The table below gives the mean nearest-neighbour distance and surface energy of 19 films with (001) faces that contain silicon, all calculated with MACE-MPA-0 in MACE.

| crystal | crystal structure | film | mean nearest-neighbour distance (Å) | surface energy (J/m²) |
|---|---|---|---|---|
| MoSiGe(001) | Cmcm | 7.0 Å | 2.5769 | 1.6 |
| TiSi2(001) | Cmcm | 10.7 Å | 2.4714 | 1.9 |
| NbSi2(001) | I4/mmm | 12.3 Å | 2.6321 | 1.9 |
| TiVSi4(001) | P2/c | 5.8 Å | 2.4343 | 1.9 |
| CoSi(001) | P2_13 | 8.8 Å | 2.2986 | 2.0 |
| BaSi(001) | Cmcm | 6.2 Å | 2.8532 | 0.5 |
| Ta3Si4Ge2(001) | C2 | 20.0 Å | 2.6115 | 1.6 |
| WMoSi4(001) | I4_1/amd | 3.9 Å | 2.4962 | 2.2 |
| RuSi(001) | P2_13 | 16.6 Å | 2.4236 | 2.0 |
| CoPdSiGe(001) | P2_1 | 4.7 Å | 2.3220 | 1.0 |
| Ta2NbSi3Ge3(001) | C2 | 13.4 Å | 2.6356 | 1.6 |
| Ti2MoSi6(001) | C222 | 13.0 Å | 2.5556 | 1.7 |
| MgSiO3(001) | C2/m | 11.1 Å | 1.7068 | 1.4 |
| Co2NiSi6(001) | Immm | 11.2 Å | 2.3017 | 1.5 |
| CoNiSiGe(001) | P2_1/m | 17.5 Å | 2.3072 | 1.4 |
| CoPdSi2(001) | P2_1 | 14.0 Å | 2.3406 | 1.3 |
| TiCoSi(001) | Pnma | 6.9 Å | 2.3640 | 2.7 |
| Nb2MnSi6(001) | C222 | 19.6 Å | 2.5264 | 2.0 |
| Cr2MoSi6(001) | C222 | 19.3 Å | 2.4697 | 1.7 |

- The mean nearest-neighbour distance ranges from 1.7068 Å for MgSiO3(001) up to 2.8532 Å for BaSi(001).
- The surface energy does not follow the mean nearest-neighbour distance in any clear way in this set.
- The mean nearest-neighbour distance hardly differs between CoPdSi2(001) (2.3406 Å) and TiCoSi(001) (2.3640 Å), whereas the surface energy does: 1.3 J/m² for CoPdSi2(001), 2.7 J/m² for TiCoSi(001).